Point defects in crystals that contain tin: gap between filled and empty levels and defect formation energy

Listed below are gap between filled and empty levels and defect formation energy of 9 point defects in crystals that contain tin. All values were calculated with PBE using VASP 6.6.1.

```
crystal     crystal structure                                                                       defect  gap between filled and empty levels (eV)  defect formation energy (eV)
ZnCdSn2O6                  R3                                          Zn-on-Cd antisite, cell of 40 atoms                                      1.07                        -0.298
Si3Ge2SnN8                 Pm                                   Ge vacancy (site 1 of 2), cell of 27 atoms                                      0.00                         8.150
Ge7Sn                    P3m1  Ge-on-Sn antisite, +3% biaxial strain in the (0001) plane, cell of 32 atoms                                      0.00                        -0.048
Si3Sn2C5                   Cm                                   Sn vacancy (site 1 of 2), cell of 29 atoms                                      0.06                         4.924
Sn4SeS7                   R3m                                             S interstitial, cell of 25 atoms                                      0.40                         1.176
Si3Sn                      R3                            Si-on-Sn antisite (site 3 of 3), cell of 24 atoms                                      0.29                         0.461
Si5SnC6                  P3m1                             C-on-Si antisite (site 3 of 5), cell of 48 atoms                                      0.81                         4.289
SnPb2SeS2                P3m1                          Pb vacancy (next to 3 S and 3 Se), cell of 23 atoms                                      0.39                         1.213
Si6Ge7Sn                  R3m                                            Li interstitial, cell of 43 atoms                                      0.00                         0.134
```

Mean gap between filled and empty levels: 0.00 eV for the 3 crystals that contain germanium, 0.50 eV for the others. The table shows no clear tendency connecting gap between filled and empty levels with defect formation energy. Energies are given for neutral defects, with the pure elements as the source and sink of atoms.